For 6 crystals of space group P6/mmm, we calculated the maximum atomic spin moment and density of states near the Fermi level with HSE06 as implemented in the unnamed plane-wave code. The geometries come from an earlier relaxation with PBEsol. The mean atomic mass follows from the formula alone and does not come from the calculations.

```
crystal   mean atomic mass (u)  max. spin moment of an atom (μB)  DOS within 0.2 eV of the Fermi level (states/eV per atom)
Mn3Ge2Pb                    86                              3.33                                                        0.5
Mn3Ge2Sn                    71                              3.18                                                        0.4
Mn3CdGe2                    70                              3.53                                                        0.4
Mn3ZnGe2                    63                              3.13                                                        0.3
GaCo3Ge2                    65                              0.48                                                        0.2
CrB2                        25                              2.24                                                        0.2
```

Crystals with a larger maximum atomic spin moment tend to have a higher density of states near the Fermi level as well. Mn3CdGe2 and Mn3Ge2Pb run against this tendency. Mn3CdGe2 has the larger maximum atomic spin moment of the two (3.53 μB against 3.33 μB), yet its density of states near the Fermi level is lower (0.4 states/eV per atom against 0.5 states/eV per atom).